**Mean nearest-neighbour distance and elastic constant C33 across crystals that contain indium**

The table holds calculated mean nearest-neighbour distance and elastic constant C33 for 15 crystals that contain indium. All runs used PBEsol+D3 in SIESTA 5.4.2.

```
crystal    structure  mean nearest-neighbour distance (Å)  C33 (GPa)
InSe        P6_3/mmc                               2.6578      50.30
GaIn3Se4        P3m1                               2.6077      44.00
In2HgS4          I-4                               2.4924      52.21
In2TeSe       P6_3mc                               2.7387      51.42
AlInBiP         P3m1                               2.5134     115.95
ZnIn2SnO6         R3                               2.0625     205.33
In2TeSe          R3m                               2.7402      45.54
InTe        P6_3/mmc                               2.8019      50.14
InBiTeSe2        R3m                               2.8504      64.68
AlInSbP         P3m1                               2.4914     129.91
LiInS2          R-3m                               2.6255      88.43
GaIn3Te4        P3m1                               2.7393      27.79
MgGaInSe4        R3m                               2.5334      74.60
In2SeS        P6_3mc                               2.5867      58.30
LiInO2          R-3m                               2.2066     140.38
```

Crystals with a larger mean nearest-neighbour distance mostly have a lower elastic constant C33, though not in every case. I note an exception in InBiTeSe2 and GaIn3Se4. The mean nearest-neighbour distance is 2.8504 Å for InBiTeSe2 and 2.6077 Å for GaIn3Se4, and the elastic constant C33 is 64.68 GPa and 44.00 GPa, so the elastic constant C33 of InBiTeSe2 is higher. LiInS2 compared with In2HgS4 is a further case. Its mean nearest-neighbour distance is larger (2.6255 Å vs. 2.4924 Å), and its elastic constant C33 is nevertheless higher (88.43 GPa vs. 52.21 GPa). For elastic constant C33, the range runs from 27.79 GPa for GaIn3Te4 up to 205.33 GPa for ZnIn2SnO6. The mean nearest-neighbour distance hardly differs between In2HgS4 (2.4924 Å) and AlInSbP (2.4914 Å), while the elastic constant C33 does, at 52.21 GPa against 129.91 GPa.